## Table of densities of states near the Fermi level for crystals of space group I4/mcm

For this exercise we computed the densities of states near the Fermi level of 9 crystals of space group I4/mcm with revTPSS, using VASP, and collected the results in the following table. The structures entering these calculations come from an earlier relaxation with r2SCAN. The mean atomic mass is included for comparison. It follows from the formula rather than from any calculation.

```
crystal  DOS within 0.2 eV of the Fermi level (states/eV per atom)  mean atomic mass (u)
Ta2B                                                           0.5                124.24
Cr2B                                                           0.8                 38.27
Mo2B                                                           0.7                 67.57
W2B                                                            0.6                126.16
CoMo2                                                          1.1                 83.61
RuSn2                                                          0.6                112.83
Zr2Rh                                                          1.4                 95.12
Hf2Rh                                                          1.2                153.30
Ta2Rh                                                          0.7                154.94
```

As for the density of states near the Fermi level, the two ends of the range are marked by Zr2Rh with 1.4 states/eV per atom and by Ta2B with 0.5 states/eV per atom. The density of states near the Fermi level and the mean atomic mass do not appear to be related in any clear way for these crystals. Going down the group in Cr2B 0.8 states/eV per atom, Mo2B 0.7 states/eV per atom, W2B 0.6 states/eV per atom, the density of states near the Fermi level decreases from one member to the next.